Density of states near the Fermi level, volume per atom and net spin moment per atom, crystals of space group Cmmm

Entries: 9 crystals of space group Cmmm. For each, density of states near the Fermi level, volume per atom and net spin moment per atom as calculated with PBEsol (VASP).

| crystal | DOS within 0.2 eV of the Fermi level (states/eV per atom) | volume per atom (Å³) | net moment per atom (μB) |
|---|---|---|---|
| Mn2Zn2N | 0.74 | 11.19 | 0.681 |
| MnCo2Ni5 | 1.19 | 10.58 | 1.143 |
| CrCu5 | 0.49 | 11.84 | 0.613 |
| VSnO4 | 0.32 | 10.96 | 0.167 |
| TaCrTe4 | 0.59 | 26.69 | 0.453 |
| Mn3Zn2Au | 0.84 | 13.80 | 1.640 |
| Hf2TiVN4 | 0.42 | 10.31 | 0.105 |
| CoW7 | 0.73 | 15.17 | 0.206 |
| MnPd5 | 1.15 | 14.38 | 0.813 |

In most rows a higher density of states near the Fermi level goes with a larger net spin moment per atom. Exception: CoW7 has the higher density of states near the Fermi level (0.73 states/eV per atom vs 0.49 states/eV per atom for CrCu5), but its net spin moment per atom is smaller (0.206 μB vs 0.613 μB).